We calculated the formation energy and net spin moment per atom of 13 crystals that contain cobalt with PBE. The calculations were run in Quantum ESPRESSO 7.5, and the results are collected in the table below. The mean atomic mass is given from the formula of each crystal. No calculation of the structure enters it.

| crystal | structure | formation energy (eV/atom) | mean atomic mass (u) | net moment per atom (μB) |
|---|---|---|---|---|
| InCo3AgBi | P-6m2 | 0.504 | 101 | 0.594 |
| MnCoCuPb | F-43m | 0.362 | 96 | 1.171 |
| Co3Ag | Cu3Au type | 0.352 | 71 | 1.310 |
| Co3Ni3Pd2 | Pm | 0.076 | 71 | 1.046 |
| Fe14CoPd | Pm-3m | −0.005 | 59 | 2.364 |
| Fe5Co3 | Cmmm | −0.041 | 57 | 2.291 |
| Ta2CoW | Heusler | −0.064 | 151 | 0.260 |
| LiFe3Co3Si4 | R3m | −0.372 | 42 | 0.517 |
| FeCoSi2 | P2_1 | −0.532 | 43 | 0.251 |
| CdCoO3 | C2/c | −0.905 | 44 | 0.200 |
| Mn2CoSnO6 | R3 | −1.374 | 38 | 0.900 |
| AlCo2O4 | spinel | −1.528 | 30 | 1.000 |
| LiCoF4 | I4_1/amd | −2.103 | 24 | 0.667 |

As a rule, crystals with a higher mean atomic mass also have a higher formation energy, though the tendency is not strict. Compare Ta2CoW with Co3Ag: the mean atomic mass of Ta2CoW is higher (151 u against 71 u), while its formation energy is lower (−0.064 eV/atom against 0.352 eV/atom). This runs against the tendency. For the 3 crystals that contain oxygen, the mean formation energy comes to −1.269 eV/atom. The remaining crystals give a mean of −0.182 eV/atom. The formation energy ranges from −2.103 eV/atom for LiCoF4 to 0.504 eV/atom for InCo3AgBi.